Computed Poisson's ratio, mean nearest-neighbour distance and density for a set of crystals that contain phosphorus

Here the Poisson's ratio, mean nearest-neighbour distance and density of 13 crystals that contain phosphorus are shown. Each value was calculated in VASP, with PBEsol as the method.

```
crystal     structure  Poisson's ratio  mean nearest-neighbour distance (Å)  density (g/cm³)
In3SbAsP         Imm2           0.2984                               2.6399            5.409
AgBiPI            R3m           0.3944                               2.7961            7.665
B3AsP2           Imm2           0.1416                               1.9691            3.839
La4PSe3         Pm-3m           0.2792                               3.0020            6.318
In4SbP3           R3m           0.3168                               2.5747            5.074
B4Sb2AsP        I-42m           0.1699                               2.0695            5.401
Ga4Sb2AsP          Pm           0.2432                               2.4510            5.282
K4CdP2           R-3m           0.2879                               2.8933            2.234
AlGa2SbP2       I-4m2           0.2613                               2.4269            4.252
Al3Ga2AsP4         Cm           0.2619                               2.3710            3.349
AlGaIn3P5        Imm2           0.2817                               2.4436            4.263
GaIn2As2P        P3m1           0.2836                               2.4925            5.228
Al2In2SbP3       Amm2           0.2870                               2.4675            4.167
```

For AgBiPI, the Poisson's ratio is highest in the table, at 0.3944. For B3AsP2, it is lowest, at 0.1416. A larger mean nearest-neighbour distance mostly goes with a higher Poisson's ratio in this table, but not in every case.

An exception to this tendency is formed by La4PSe3 and In4SbP3. The mean nearest-neighbour distance of La4PSe3 is larger (3.0020 Å against 2.5747 Å), yet its Poisson's ratio (0.2792) is lower than that of In4SbP3 (0.3168). A further exception is found for Ga4Sb2AsP and Al3Ga2AsP4. The larger mean nearest-neighbour distance is held by Ga4Sb2AsP (2.4510 Å against 2.3710 Å), yet its Poisson's ratio is lower: 0.2432 compared with 0.2619 for Al3Ga2AsP4. The 6 crystals that contain arsenic have a mean Poisson's ratio of 0.2331. For the others, a mean of 0.3012 is found.

Whether all of these crystals can be made is not shown by calculations of this kind, and some of them exist only on paper.